This table holds calculated work function and density of states near the Fermi level for 9 films with (001) faces. The calculations used WC and were run in SIESTA. The geometries come from a prior relaxation carried out with PBEsol.

\begin{tabular}{lrrrr}
\hline
crystal & crystal structure & film & work function (eV) & DOS within 0.2 eV of the Fermi level (states/eV per atom) \\
\hline
CoCu(001) & P2/m & 18.2 Å & 5.0 & 0.9 \\
NiPd(001) & C2/m & 17.3 Å & 4.9 & 1.5 \\
Fe2CoPt(001) & Cmcm & 8.1 Å & 4.8 & 0.8 \\
AlCo(001) & P2\_13 & 9.1 Å & 4.4 & 1.2 \\
Al9Pt2(001) & P2\_1/c & 4.4 Å & 4.2 & 0.5 \\
HfTa2Si6(001) & C222 & 13.3 Å & 4.1 & 0.4 \\
Nb5Se2S2(001) & C2/m & 20.8 Å & 3.4 & 0.6 \\
SrPtSi(001) & P2\_13 & 12.9 Å & 3.0 & 0.4 \\
Ti3CN2(001) & Immm & 9.0 Å & 2.7 & 0.5 \\
\hline
\end{tabular}

The work function and the density of states near the Fermi level tend to move together in this set: crystals with a larger work function usually have a higher density of states near the Fermi level. Against this trend, HfTa2Si6(001) has a density of states near the Fermi level of 0.4 states/eV per atom, which is lower than the 0.5 states/eV per atom of Ti3CN2(001), although its work function of 4.1 eV is larger than the 2.7 eV of Ti3CN2(001).